## Volume per atom, shear modulus and Debye temperature calculated for crystals of space group I-42m

Below are the calculated volume per atom, shear modulus and Debye temperature of 8 crystals of space group I-42m. All values come from PET-MAD-S 1.6 calculations in UPET 0.3.1.

```json
[
  {"crystal": "Hg4Te3Se", "volume per atom (Å³)": 34.06, "shear modulus (GPa)": 11.8, "elastic Debye temperature (K)": 128.3},
  {"crystal": "CdAg2SiS4", "volume per atom (Å³)": 22.30, "shear modulus (GPa)": 16.8, "elastic Debye temperature (K)": 230.2},
  {"crystal": "Li2CdSiS4", "volume per atom (Å³)": 20.46, "shear modulus (GPa)": 20.1, "elastic Debye temperature (K)": 322.1},
  {"crystal": "Si2GeSn5", "volume per atom (Å³)": 29.64, "shear modulus (GPa)": 25.1, "elastic Debye temperature (K)": 239.1},
  {"crystal": "Cu2HgSiSe4", "volume per atom (Å³)": 22.57, "shear modulus (GPa)": 25.2, "elastic Debye temperature (K)": 238.3},
  {"crystal": "Al4Bi2SbP", "volume per atom (Å³)": 28.18, "shear modulus (GPa)": 30.3, "elastic Debye temperature (K)": 267.8},
  {"crystal": "Be2AlCuS4", "volume per atom (Å³)": 16.37, "shear modulus (GPa)": 47.4, "elastic Debye temperature (K)": 518.6},
  {"crystal": "Si7Ge", "volume per atom (Å³)": 20.46, "shear modulus (GPa)": 54.1, "elastic Debye temperature (K)": 536.9}
]
```

The shear modulus and the Debye temperature tend to rise together: a higher shear modulus usually comes with a higher Debye temperature. The tendency fails for Cu2HgSiSe4 and Li2CdSiS4. Although Cu2HgSiSe4 has the higher shear modulus, 25.2 GPa against 20.1 GPa, its Debye temperature of 238.3 K is lower than the 322.1 K of Li2CdSiS4. Among these crystals, the shear modulus is highest for Si7Ge, at 54.1 GPa, and lowest for Hg4Te3Se, at 11.8 GPa.